Calculated electron affinity, minimum direct gap and ionisation energy of 6 films that contain arsenic (revPBE, VASP 6.6.1). The structures used here were relaxed with PBE in advance.

| crystal | crystal structure | film | electron affinity (eV) | minimum direct gap (eV) | ionisation energy (eV) |
|---|---|---|---|---|---|
| In6BiSb2AsP2(100) | – | 9 Å, Bi at the surface | 3.842 | 0.3 | 4.1 |
| In3SbAsP(100) | – | 9 Å, As at the surface | 3.989 | 0.6 | 4.6 |
| In5Sb2As3(100) | Imm2 | 9.0 Å | 3.889 | 0.8 | 4.7 |
| Al5AsP4(100) | I-4 | 8.8 Å | 4.524 | 0.9 | 5.2 |
| AlIn2As2P(11-20) | P3m1 | 8.4 Å | 3.805 | 1.3 | 5.1 |
| AlGa2As2P(100) | Imm2 | 8.0 Å | 3.936 | 1.4 | 5.1 |

At 1.4 eV, the minimum direct gap of AlGa2As2P(100) is the largest minimum direct gap in the table. At 0.3 eV, that of In6BiSb2AsP2(100) is the smallest minimum direct gap. A larger minimum direct gap tends to go with a higher ionisation energy, with some exceptions.

The trend does not hold for AlGa2As2P(100) and Al5AsP4(100). AlGa2As2P(100) has the larger minimum direct gap, 1.4 eV against 0.9 eV, but its ionisation energy is lower, 5.1 eV against 5.2 eV. Mean minimum direct gap: 0.6 eV for the 3 crystals that contain antimony, 1.2 eV for the rest.